# Calculated ionisation energy, minimum direct gap and electron affinity of films with (100) faces

The ionisation energy, minimum direct gap and electron affinity of 10 films with (100) faces are shown below. They were computed with CP2K 2026.2 at the PBEsol level. The calculations used structures relaxed beforehand with HSE06.

```
crystal,crystal structure,film,ionisation energy (eV),minimum direct gap (eV),electron affinity (eV)
Sr3SiO(100),Pnma,10.6 Å,1.698,0.27,1.4
Ba2Cu2O3(100),C2/m,19.4 Å,3.391,1.96,1.7
Zn2GeSnAs4(100),I-4,8.6 Å,4.745,0.49,4.5
ZnCd4Te4Se(100),I-4m2,4.5 Å,5.374,1.87,3.5
CdHg2Se2S(100),Cmc2_1,19.2 Å,5.382,0.43,5.0
Cd4HgTe4Se(100),Imm2,4.5 Å,5.400,1.97,3.4
TaZn2N3(100),Cmc2_1,4.9 Å,5.466,2.43,3.5
SrAlGaSe4(100),P4/nbm,15.3 Å,6.147,1.95,4.3
TeO2(100),P2_12_12_1,8.6 Å,6.508,2.57,4.0
HfO2(100),P2_1/c,15.1 Å,7.477,3.75,3.7
```

Of the crystals in the table, HfO2(100) has the highest ionisation energy, at 7.477 eV. Sr3SiO(100) has the lowest, at 1.698 eV. The ionisation energy and the minimum direct gap tend to rise together. A higher ionisation energy usually goes with a larger minimum direct gap. Compare CdHg2Se2S(100) and Ba2Cu2O3(100). The ionisation energy is 5.382 eV for CdHg2Se2S(100) and 3.391 eV for Ba2Cu2O3(100). The minimum direct gap is 0.43 eV for CdHg2Se2S(100) and 1.96 eV for Ba2Cu2O3(100). So CdHg2Se2S(100) has the higher ionisation energy but the smaller minimum direct gap. A similar ionisation energy does not mean a similar minimum direct gap. CdHg2Se2S(100) and Cd4HgTe4Se(100) have an ionisation energy of 5.382 eV and 5.400 eV, but a minimum direct gap of 0.43 eV and 1.97 eV.